Notes on elastic constant C13 and elastic constant C44 of crystals that contain aluminium

The table below lists the elastic constant C13 and elastic constant C44 of 9 crystals that contain aluminium, which I calculated with rVV10 in the unnamed code. Mean atomic mass is taken from the formula and is not an output of the runs.

| crystal | structure | C13 (GPa) | C44 (GPa) | mean atomic mass (u) |
|---|---|---|---|---|
| AlSnTe3 | P-31m | 10.27 | 1.29 | 105.70 |
| Al2TeSe | R3m | 11.26 | 8.59 | 65.13 |
| Zn2Al2Se5 | P-3m1 | 16.83 | 12.11 | 64.40 |
| AlN | P-6m2 | 20.16 | 24.00 | 20.49 |
| Al2PN | P-6m2 | 22.13 | 12.66 | 24.74 |
| CaAlSiH | P3m1 | 22.33 | 34.36 | 24.04 |
| Al2PN | P-3m1 | 43.91 | 28.52 | 24.74 |
| ZnAl2SiAs4 | I-42m | 47.22 | 52.11 | 55.89 |
| AlInP2 | P-4m2 | 52.86 | 48.88 | 50.94 |

Of all entries, AlInP2 comes out with the highest elastic constant C13 (52.86 GPa). The lowest elastic constant C13 is that of AlSnTe3, at 10.27 GPa. As a rule in this table, a higher elastic constant C13 goes together with a higher elastic constant C44. One pair that does not fit is Al2PN (P-6m2) (elastic constant C13 22.13 GPa, elastic constant C44 12.66 GPa) and AlN (elastic constant C13 20.16 GPa, elastic constant C44 24.00 GPa). The elastic constant C13 of Al2PN (P-6m2) is higher, and still its elastic constant C44 is lower. For Al2PN (P-6m2) I get an elastic constant C13 of 22.13 GPa and for CaAlSiH one of 22.33 GPa, so nearly the same. Their elastic constants C44, 12.66 GPa and 34.36 GPa, are clearly apart. Mean elastic constant C13: 39.63 GPa for the 3 crystals that contain phosphorus, 21.34 GPa for the others.